**Computed density of states near the Fermi level and work function, films that contain magnesium**

For 7 films that contain magnesium I calculated the density of states near the Fermi level and work function with PBE+D3(BJ), using GPAW. The results are in the table. I did not relax the structures with the method used for these numbers. They were relaxed with PBE first.

```
crystal          crystal structure    film  DOS within 0.2 eV of the Fermi level (states/eV per atom)  work function (eV)
MgCu2SnSe4(100)               C2/m  19.0 Å                                                       0.32                5.31
MgAlAg2(110)               Heusler   9.2 Å                                                       0.35                4.30
Mg2Sb3(11-20)                P-3m1   7.2 Å                                                       0.44                4.45
MgCd3(111)              Cu3Au type  10.3 Å                                                       0.45                3.93
MgIn(110)                   P4/mmm  14.0 Å                                                       0.46                3.91
MgIn3(100)                  I4/mmm   9.2 Å                                                       0.49                3.96
Li3Mg2(100)                   C2/m   7.2 Å                                                       0.58                3.40
```

Li3Mg2(100) has the highest density of states near the Fermi level in the table, 0.58 states/eV per atom, and MgCu2SnSe4(100) has the lowest density of states near the Fermi level, 0.32 states/eV per atom. On the whole, the density of states near the Fermi level is lower where the work function is larger. I note Mg2Sb3(11-20) against MgAlAg2(110) as an exception: the work function is 4.45 eV vs. 4.30 eV, so the work function of Mg2Sb3(11-20) is larger, while its density of states near the Fermi level, 0.44 states/eV per atom, is higher than the 0.35 states/eV per atom I get for MgAlAg2(110).